Listed are 8 films with (110) faces together with their density of states near the Fermi level and work function. The values were calculated in PySCF with PBE. Relaxation of the crystal structures had been carried out beforehand with PBEsol.

```
crystal	crystal structure	film	DOS within 0.2 eV of the Fermi level (states/eV per atom)	work function (eV)
LaSb(110)	rock salt	6.8 Å	0.54	3.50
B3SbP2(110)	–	10 Å, Sb at the surface	0.18	3.89
NbC(110)	rock salt	12.6 Å	0.44	3.90
CdAgSb(110)	half-Heusler	4.6 Å	0.20	3.96
HfW(110)	CsCl type	9.3 Å	1.39	4.42
TiOs(110)	CsCl type	8.7 Å	0.69	4.53
W(110)	bcc	4.5 Å	0.95	4.67
IrRu(110)	P4/mmm	5.7 Å	1.42	5.24
```

Among the crystals listed, IrRu(110) has the highest density of states near the Fermi level, at 1.42 states/eV per atom, and B3SbP2(110) the lowest, at 0.18 states/eV per atom. For most pairs of crystals in the table, the one with the higher density of states near the Fermi level also has the larger work function. One departure from this pattern concerns LaSb(110) and CdAgSb(110). The density of states near the Fermi level of LaSb(110) is higher (0.54 states/eV per atom against 0.20 states/eV per atom), while its work function is smaller (3.50 eV against 3.96 eV). For the subset of 3 crystals that contain antimony, the average density of states near the Fermi level amounts to 0.31 states/eV per atom, whereas the other crystals give an average of 0.98 states/eV per atom.